# Calculated band gap and volume per atom of crystals of space group C2/m that contain tellurium

For 13 crystals of space group C2/m that contain tellurium we calculated the band gap and volume per atom with PBE in Quantum ESPRESSO, and the results are in the table below.

\begin{tabular}{lrr}
\hline
crystal & band gap (eV) & volume per atom (Å³) \\
\hline
CsRbCa2Y2Te6 & 1.41 & 41.3 \\
Pb6Te5Se & 0.74 & 34.4 \\
CdPb5Te6 & 0.63 & 34.2 \\
TlBiTeSe & 0.39 & 33.2 \\
Te & 0.00 & 32.8 \\
Pb5Te2Se3 & 0.56 & 32.0 \\
Pb6Te3Se2S & 0.62 & 32.0 \\
Pb3TeSe2 & 0.53 & 31.7 \\
Sn6Te3Se2S & 0.00 & 29.6 \\
Pb4TeS3 & 0.60 & 29.0 \\
Ge6Te3Se2S & 0.25 & 24.4 \\
Ti3Te4 & 0.00 & 24.3 \\
Pt3Te2Se4 & 0.00 & 23.5 \\
\hline
\end{tabular}

There is a rough trend that the band gap is larger where the volume per atom is larger. Te and Pb4TeS3 do not follow this. The volume per atom of Te is larger (32.8 Å³ versus 29.0 Å³), but its band gap of 0.00 eV is smaller than the 0.60 eV of Pb4TeS3. Replacing one element by the next one down its group does not shift the band gap consistently (Ge6Te3Se2S 0.25 eV, Sn6Te3Se2S 0.00 eV, Pb6Te3Se2S 0.62 eV). Volumes from PBE are usually slightly larger than measured, and the densities are correspondingly slightly low.